For each of 9 point defects in crystals that contain platinum, the table gives the change in volume per atom and distance to the site's neighbours as calculated with MACE-MPA-0 in MACE.

| crystal | crystal structure | defect | change in volume (%) | mean distance to neighbours (Å) |
|---|---|---|---|---|
| AuPt3 | Cu3Au type | Co-doped, cell of 32 atoms | −1.06 | 2.7670 |
| AlPt3 | P4/mbm | Cu-doped, cell of 32 atoms | −0.62 | 2.8096 |
| BaPt5 | P6/mmm | 6.67% Zn | −0.41 | 2.6877 |
| Pt2Ge | P-62m | 8.33% Pd | −0.27 | 2.7503 |
| FeCoPt2 | Cmmm | 25% Ni | −0.07 | 2.6904 |
| CoPt | R-3m | 12.5% Zn | 0.95 | 2.7046 |
| PtSi | Pnma | 12.5% Ge | 1.33 | 2.6684 |
| CoCuPt | P3m1 | 25% Ru | 1.66 | 2.6643 |
| FeNi6Pt | P4/mmm | 8.33% Au | 4.30 | 2.6644 |

The distance to the site's neighbours and the change in volume per atom broadly run in opposite directions: crystals with a larger distance to the site's neighbours generally have a smaller change in volume per atom. CoPt with 12.5% Zn and BaPt5 with 6.67% Zn run against this: CoPt with 12.5% Zn has the larger distance to the site's neighbours (2.7046 Å against 2.6877 Å), yet its change in volume per atom is larger, 0.95 % against −0.41 %. With distance to the site's neighbours values of 2.6684 Å and 2.6644 Å, PtSi with 12.5% Ge and FeNi6Pt with 8.33% Au are nearly matched, while their change in volume per atom values of 1.33 % and 4.30 % are not. FeNi6Pt with 8.33% Au has the largest change in volume per atom (4.30 %), while Co-doped AuPt3 has the smallest change in volume per atom (−1.06 %).